Formation energy, band gap and mean nearest-neighbour distance of crystals of space group Cm

Ran 9 crystals of space group Cm in VASP with PBEsol. The table lists the resulting formation energy, band gap and mean nearest-neighbour distance.

| crystal | formation energy (eV/atom) | band gap (eV) | mean nearest-neighbour distance (Å) |
|---|---|---|---|
| FeCoNiPt | -0.0645 | 0.00 | 2.506 |
| Hg5Te3Se2 | -0.1603 | 0.00 | 2.723 |
| CdHg3S4 | -0.2828 | 0.00 | 2.539 |
| Al4In2SbAs3P2 | -0.3097 | 0.76 | 2.450 |
| Al4In2As5P | -0.3511 | 1.18 | 2.459 |
| Mg6Sb3As | -0.4153 | 0.19 | 2.779 |
| Zn5PbSe3S3 | -0.6069 | 0.88 | 2.384 |
| CsGeI2Br | -1.0889 | 0.66 | 2.934 |
| YAl3N4 | -1.3576 | 2.41 | 1.931 |

Band gap and formation energy tend to move in opposite directions here. There are exceptions. Al4In2As5P is an exception with respect to CsGeI2Br. Its band gap is larger (1.18 eV against 0.66 eV), but its formation energy is higher (-0.3511 eV/atom against -1.0889 eV/atom). Al4In2SbAs3P2 and Mg6Sb3As are another exception. Al4In2SbAs3P2 has the larger band gap (0.76 eV against 0.19 eV), but its formation energy is higher (-0.3097 eV/atom against -0.4153 eV/atom). Of these crystals, 3 contain aluminium. Their band gaps average 1.45 eV, against 0.29 eV for the others.

Expect the PBEsol band gaps to be smaller than measured ones, as they usually are.